### Crystals of space group I-42d that contain tellurium: lattice parameter c and mean nearest-neighbour distance

We calculated the lattice parameter c and mean nearest-neighbour distance of 11 crystals of space group I-42d that contain tellurium with PET-OMat-S+D3(BJ), using UPET. The values are collected below.

| crystal | c (Å) | mean nearest-neighbour distance (Å) |
|---|---|---|
| LiInTe2 | 12.595 | 2.72 |
| Zn2TeSe | 11.730 | 2.51 |
| AlAuTe2 | 12.137 | 2.66 |
| GaCuTe2 | 11.970 | 2.57 |
| In2GeTe | 12.928 | 2.71 |
| LiAlTe2 | 11.782 | 2.64 |
| Cd2TeSe | 12.619 | 2.70 |
| GaAuTe2 | 12.283 | 2.67 |
| AlCuTe2 | 11.896 | 2.57 |
| MgCdTe2 | 12.969 | 2.79 |
| Hg2TeSe | 12.730 | 2.72 |

Crystals with a larger lattice parameter c mostly have a larger mean nearest-neighbour distance as well. The tendency does not hold for GaCuTe2 and LiAlTe2. With a lattice parameter c of 11.970 Å against 11.782 Å, GaCuTe2 still has a mean nearest-neighbour distance of 2.57 Å, which is smaller than the 2.64 Å of LiAlTe2. The lattice parameter c is largest for MgCdTe2 and smallest for Zn2TeSe, with values of 12.969 Å and 11.730 Å.